Calculated maximum shift of a host atom and density of states near the Fermi level of point defects in crystals that contain platinum

This table lists 8 point defects in crystals that contain platinum with their maximum shift of a host atom and density of states near the Fermi level. All values were calculated with r2SCAN+D3(BJ) in the unnamed plane-wave code.

| crystal | crystal structure | defect | max. shift of a host atom (Å) | DOS within 0.4 eV of the Fermi level (states/eV per atom) |
|---|---|---|---|---|
| Pt3SnSe6S2 | P3m1 | S vacancy (next to 3 Sn), cell of 35 atoms | 0.661 | 0.106 |
| Zr3PtTe4S4 | Pm | Pt-on-Zr antisite (site 1 of 3), cell of 24 atoms | 0.391 | 0.173 |
| PtTeS | P-3m1 | Pt vacancy (next to 6 Te), cell of 23 atoms | 0.705 | 0.235 |
| Pt5Te2Se8 | P-3m1 | Se-on-Pt antisite (site 1 of 3), cell of 45 atoms | 0.203 | 0.266 |
| PdPt5Se12 | C2/m | Pt interstitial, cell of 37 atoms | 1.403 | 0.308 |
| ZrPt3Si4 | Pm | Pt vacancy (site 1 of 3), cell of 31 atoms | 1.487 | 0.346 |
| TiNb2PtS8 | P3m1 | O interstitial, cell of 37 atoms | 0.322 | 0.355 |
| PtTe2 | CdI2 type | Te-on-Pt antisite, cell of 27 atoms | 0.249 | 0.399 |

Of all entries, the Pt vacancy in ZrPt3Si4 has the largest maximum shift of a host atom (1.487 Å) and the Se-on-Pt antisite in Pt5Te2Se8 the smallest (0.203 Å). Between maximum shift of a host atom and density of states near the Fermi level there is no evident trend across the listed crystals. For the crystals that contain tellurium, 4 in number, the mean maximum shift of a host atom is 0.387 Å. The rest come to 0.968 Å.